**Data on volume per atom and effective hole mass for crystals that contain phosphorus**

The table lists volume per atom and effective hole mass for 10 crystals that contain phosphorus, calculated with vdW-DF-C09 in SIESTA.

| crystal | volume per atom (Å³) | hole mass (mₑ) |
|---|---|---|
| InBSbP (R3m) | 22.118 | 0.15 |
| GaP (wurtzite) | 20.682 | 0.24 |
| InP (zinc blende) | 25.967 | 0.10 |
| Al6AsP5 (P3m1) | 21.323 | 0.40 |
| YAl3P3N (Cm) | 19.676 | 0.48 |
| ScNbP2I2 (Pm) | 26.904 | 0.55 |
| RbAlPBr (Cc) | 29.766 | 1.72 |
| Ga6SbAsP4 (C222) | 22.431 | 0.13 |
| GaBP2 (R3m) | 16.026 | 0.27 |
| Al7InAs3P5 (Cm) | 22.402 | 0.30 |

Sorting the entries by effective hole mass does not bring the volume per atom into any clear order.